Calculated values (WC, FLEUR) of the product of resistivity and mean free path, density of states near the Fermi level and Drude plasma energy for 10 crystals with the rock-salt structure follow. Relaxation of the structures was done first, with PBEsol. Mean atomic mass comes from the formula alone, not from the calculations.

| crystal | mean atomic mass (u) | resistivity × mean free path (×10⁻¹⁶ Ω m²) | DOS within 0.2 eV of the Fermi level (states/eV per atom) | Drude plasma energy (eV) |
|---|---|---|---|---|
| TiSi | 37.98 | 35.02 | 0.297 | 2.416 |
| YAs | 81.91 | 56.12 | 0.117 | 2.521 |
| ScSb | 83.36 | 37.64 | 0.182 | 3.033 |
| ScAs | 59.94 | 37.76 | 0.137 | 3.110 |
| TiC | 29.94 | 23.61 | 0.150 | 3.587 |
| LaTe | 133.25 | 13.72 | 0.684 | 4.966 |
| YSe | 83.94 | 10.54 | 0.495 | 6.502 |
| YS | 60.48 | 9.70 | 0.444 | 6.969 |
| NbC | 52.46 | 7.06 | 0.359 | 7.581 |
| TaC | 96.48 | 6.96 | 0.315 | 8.277 |

Of all entries, LaTe has the highest density of states near the Fermi level, at 0.684 states/eV per atom, and YAs the lowest, at 0.117 states/eV per atom. On the whole, as density of states near the Fermi level rises, product of resistivity and mean free path falls, with some departures. Compare LaTe with TaC: density of states near the Fermi level 0.684 states/eV per atom against 0.315 states/eV per atom, product of resistivity and mean free path 13.72 ×10⁻¹⁶ Ω m² against 6.96 ×10⁻¹⁶ Ω m². The density of states near the Fermi level of LaTe is higher, yet its product of resistivity and mean free path is larger.